# Volume per atom and density of crystals of space group P4/mmm

The values below are calculated with PBE in the unnamed code and cover the volume per atom and density of 10 crystals of space group P4/mmm.

| crystal | volume per atom (Å³) | density (g/cm³) |
|---|---|---|
| Co5W | 11.74 | 11.284 |
| Hf2WS2 | 23.56 | 8.527 |
| PdWSi5 | 15.01 | 6.806 |
| Ga3Sb5 | 26.50 | 6.407 |
| As3F | 16.58 | 6.102 |
| GaIn5P6 | 20.68 | 5.552 |
| La3LuO2 | 36.23 | 4.764 |
| Hg2S | 50.67 | 4.733 |
| ScGa2AsP2 | 21.71 | 4.096 |
| Cs2Ti | 59.18 | 2.934 |

In most cases, the crystal with the larger volume per atom has the lower density. Hf2WS2 departs from this trend: its volume per atom is larger than that of As3F (23.56 Å³ against 16.58 Å³), yet its density is higher (8.527 g/cm³ against 6.102 g/cm³).

Density is the mean atomic mass over the volume per atom. For Hf2WS2, the mean atomic mass of 120.99 u, against 60.94 u for As3F, outweighs the larger volume per atom, so Hf2WS2 is the denser crystal. Ga3Sb5 and GaIn5P6 form a further counterexample. Although Ga3Sb5 has the larger volume per atom (26.50 Å³ versus 20.68 Å³), it has a higher density, with 6.407 g/cm³ against 5.552 g/cm³ for GaIn5P6. GaIn5P6 has the smaller volume per atom, yet Ga3Sb5 is denser. This follows from the mean atomic masses, 102.25 u for Ga3Sb5 and 69.14 u for GaIn5P6: dividing mass by volume per atom gives the higher density for Ga3Sb5. Co5W has the highest density in the table (11.284 g/cm³), and Cs2Ti has the lowest density (2.934 g/cm³).